Computed density, lattice parameter a and minimum optical phonon frequency for crystals of space group P-43m that contain antimony

Listed below are the density, lattice parameter a and minimum optical phonon frequency of 8 crystals of space group P-43m that contain antimony, as calculated with r2SCAN in the unnamed plane-wave code.

<table>
<tr><th>crystal</th><th>density (g/cm³)</th><th>a (Å)</th><th>min. optical phonon at Γ (cm⁻¹)</th></tr>
<tr><td>GaSb3N4</td><td>6.1</td><td>5.10</td><td>-303.93</td></tr>
<tr><td>In4BiSb3</td><td>6.0</td><td>6.61</td><td>33.71</td></tr>
<tr><td>AlIn3Sb4</td><td>5.3</td><td>6.46</td><td>41.40</td></tr>
<tr><td>In4Sb3P</td><td>5.4</td><td>6.39</td><td>44.61</td></tr>
<tr><td>In7Au4Sb</td><td>9.8</td><td>6.61</td><td>48.46</td></tr>
<tr><td>Ga4Sb3P</td><td>5.3</td><td>5.96</td><td>64.20</td></tr>
<tr><td>Al4Sb3As</td><td>4.1</td><td>6.05</td><td>75.64</td></tr>
<tr><td>Al4SbAs3</td><td>3.9</td><td>5.80</td><td>91.06</td></tr>
</table>

Crystals with a higher minimum optical phonon frequency tend to have a lower density. An exception to this tendency is provided by In7Au4Sb and In4BiSb3: In7Au4Sb has the higher minimum optical phonon frequency of the two (48.46 cm⁻¹ against 33.71 cm⁻¹), yet its density (9.8 g/cm³) is higher than that of In4BiSb3 (6.0 g/cm³). Imaginary frequencies are given as negative values in the table. Their presence shows that the structure is unstable in this form.